The density of states near the Fermi level and work function shown here for 10 films that contain tellurium were not measured but calculated, with PBEsol as implemented in GPAW 26.7.0. The atomic positions and cell shapes were taken from an earlier relaxation with PBE.

```
crystal           crystal structure                    film  DOS within 0.2 eV of the Fermi level (states/eV per atom)  work function (eV)
TeS3(111)                     Im-3m                   8.0 Å                                                        0.7                 5.7
Cu2TeSe(11-20)                P-6m2                   8.1 Å                                                        0.7                 5.1
ZrTe(11-20)                 WC type                  11.4 Å                                                        0.6                 3.7
PdTe2(10-10)              CdI2 type                  14.1 Å                                                        0.4                 4.8
Li2GaPTe(110)                P4/mmm                   7.7 Å                                                        0.4                 4.6
InCuTe2(010)                   C2/m                   8.3 Å                                                        0.5                 4.8
SnTeS(001)                    F-43m                  16.9 Å                                                        0.3                 5.1
Ti2TeO3(100)                      –  9 Å, Te at the surface                                                        0.4                 4.6
Ta4InTe4Se4(001)              F-43m                   5.6 Å                                                        0.7                 4.6
PdTeSe(11-20)                  P3m1                   9.9 Å                                                        0.3                 4.7
```

The values in the table gave no indication that the work function depended on the density of states near the Fermi level in a systematic way.